For 11 crystals of space group C2/m, the volume per atom and density were calculated with PET-OMat-S in UPET 0.3.1. The results are given below. The mean atomic mass is computed from the formula and is not an output of the calculations.

```
crystal     mean atomic mass (u)  volume per atom (Å³)  density (g/cm³)
Al6Ga                         33                 16.72              3.3
VZn2AsO7                      34                 12.52              4.4
AlCo2CuO4                     34                 10.15              5.6
NbAl6Co                       39                 15.01              4.3
ZrVCr4C4                      40                 10.52              6.3
Y2Sc2InN5                     45                 13.13              5.7
TiTaAl6                       49                 15.92              5.1
HfTiN2                        64                 10.77              9.8
ZrW5N6                        91                 11.14             13.6
ZrPtSn2Se8                    96                 26.71              6.0
Ti2W5                        145                 16.17             14.9
```

Crystals with a higher density tend to have a higher mean atomic mass as well, though not without exception. ZrVCr4C4 is an exception to this: its density is higher than that of TiTaAl6 (6.3 g/cm³ against 5.1 g/cm³), yet its mean atomic mass is lower (40 u against 49 u). TiTaAl6 has the heavier atoms of the two and is still less dense than ZrVCr4C4. Each atom takes up more room (15.92 Å³ against 10.52 Å³), and this accounts for the difference.